Table of density of states near the Fermi level and formation energy, crystals that contain yttrium

The table lists density of states near the Fermi level and formation energy for 8 crystals that contain yttrium, calculated with PBEsol in GPAW 26.7.0. Atomic masses were taken from the formulas. They are not calculation output. Calculations of this kind leave open whether each crystal can be made. Some of them exist only on paper.

```json
[
  {"crystal": "YCdPt (I4mm)", "DOS within 0.2 eV of the Fermi level (states/eV per atom)": 0.4, "mean atomic mass (u)": 132.13, "formation energy (eV/atom)": -0.7496},
  {"crystal": "YSbTeSe (R3m)", "DOS within 0.2 eV of the Fermi level (states/eV per atom)": 0.5, "mean atomic mass (u)": 104.31, "formation energy (eV/atom)": -0.6675},
  {"crystal": "Y2MgNiAu (Cmmm)", "DOS within 0.2 eV of the Fermi level (states/eV per atom)": 0.7, "mean atomic mass (u)": 91.56, "formation energy (eV/atom)": -0.5808},
  {"crystal": "YRu3Si2 (P6/mmm)", "DOS within 0.2 eV of the Fermi level (states/eV per atom)": 0.9, "mean atomic mass (u)": 74.71, "formation energy (eV/atom)": -0.6589},
  {"crystal": "YCoNi4 (Cmmm)", "DOS within 0.2 eV of the Fermi level (states/eV per atom)": 1.2, "mean atomic mass (u)": 63.77, "formation energy (eV/atom)": -0.2710},
  {"crystal": "YTaBe2Si2 (P-3m1)", "DOS within 0.2 eV of the Fermi level (states/eV per atom)": 0.2, "mean atomic mass (u)": 57.34, "formation energy (eV/atom)": -0.5545},
  {"crystal": "YMo4N5 (P4/mmm)", "DOS within 0.2 eV of the Fermi level (states/eV per atom)": 0.7, "mean atomic mass (u)": 54.27, "formation energy (eV/atom)": -0.1926},
  {"crystal": "YAl2 (cubic Laves)", "DOS within 0.2 eV of the Fermi level (states/eV per atom)": 0.6, "mean atomic mass (u)": 47.62, "formation energy (eV/atom)": -0.5569}
]
```

The table shows mean atomic mass falling as formation energy rises. Crystals with a higher formation energy mostly have a lower mean atomic mass. Compare YCoNi4 and YAl2: formation energy is -0.2710 eV/atom and -0.5569 eV/atom, mean atomic mass is 63.77 u and 47.62 u. So YCoNi4 has the higher formation energy but the higher mean atomic mass. The highest formation energy in the table belongs to YMo4N5 (-0.1926 eV/atom), the lowest to YCdPt (-0.7496 eV/atom).